For 15 crystals that contain aluminium, the table gives the minimum direct gap, mean nearest-neighbour distance and density. The calculations used LDA as implemented in Quantum ESPRESSO 7.5.

| crystal | structure | minimum direct gap (eV) | mean nearest-neighbour distance (Å) | density (g/cm³) |
|---|---|---|---|---|
| AlB3N4 | P-6m2 | 2.329 | 1.55 | 2.30 |
| AlCuO2 | R-3m | 2.510 | 1.85 | 5.28 |
| ScAlO3 | R3c | 4.878 | 1.90 | 4.20 |
| TaAlO4 | P-4m2 | 3.061 | 1.90 | 7.91 |
| Al2InN3 | Cmc2_1 | 2.407 | 1.92 | 5.03 |
| InAlN2 | I-42d | 1.487 | 1.95 | 5.70 |
| Al5InN6 | P-3m1 | 3.525 | 2.04 | 5.26 |
| LaAlPbO4 | I4mm | 2.355 | 2.07 | 8.32 |
| ScAlGaN3 | P3m1 | 1.932 | 2.09 | 5.40 |
| Al3InP4 | R3m | 1.937 | 2.36 | 3.14 |
| Ga3AlAs4 | Cm | 0.632 | 2.43 | 5.03 |
| Al2InAs3 | Imm2 | 1.050 | 2.46 | 4.56 |
| AlIn2As2P | I-4m2 | 0.600 | 2.49 | 4.90 |
| Al3Sb2As | Imm2 | 1.062 | 2.51 | 4.21 |
| Al5InSb6 | P31m | 0.844 | 2.65 | 4.66 |

We find no clear link between the density and the minimum direct gap here.